For 13 crystals that contain calcium, I give the mean nearest-neighbour distance and effective electron mass below. These are calculated values, obtained with SCAN as implemented in VASP. Mean atomic masses come from the chemical formulas and are not part of the computed results.

```
crystal             mean nearest-neighbour distance (Å)  electron mass (mₑ)  mean atomic mass (u)
Ca3SnSe4 (Pmmm)                                    2.97                0.16                  69.4
Ca2TeS (P4/mmm)                                    3.03                0.35                  60.0
CaSe (rock salt)                                   2.97                0.40                  59.5
CaS (rock salt)                                    2.85                0.42                  36.1
Ca3SbCl3 (Pm-3m)                                   2.97                0.46                  49.8
BaCaZr2O6 (P4/mmm)                                 2.23                0.52                  45.6
CaSeO4 (I4_1/a)                                    1.79                0.55                  30.5
CaCo2S4 (spinel)                                   2.36                0.61                  40.9
CaZr2PbO6 (P4/mmm)                                 2.23                0.70                  52.6
Ca2PI (P3m1)                                       2.92                0.78                  59.5
CaTiAl2O6 (P4/mmm)                                 1.94                0.95                  23.8
CaMoO4 (I4_1/a)                                    1.88                2.65                  33.3
CaWO4 (I4_1/a)                                     1.90                3.28                  48.0
```

The effective electron mass is largest for CaWO4 and smallest for Ca3SnSe4, at 3.28 mₑ and 0.16 mₑ respectively. Crystals with a larger mean nearest-neighbour distance mostly have a smaller effective electron mass, though not in every case.

I note an exception in Ca2PI and BaCaZr2O6. The mean nearest-neighbour distance is 2.92 Å for Ca2PI and 2.23 Å for BaCaZr2O6, and the effective electron mass is 0.78 mₑ and 0.52 mₑ, so the effective electron mass of Ca2PI is larger. Averaged over the 6 crystals that contain oxygen, the effective electron mass is 1.44 mₑ, against 0.45 mₑ for the rest.

These calculations do not show whether every one of these crystals can be made, and some exist only on paper.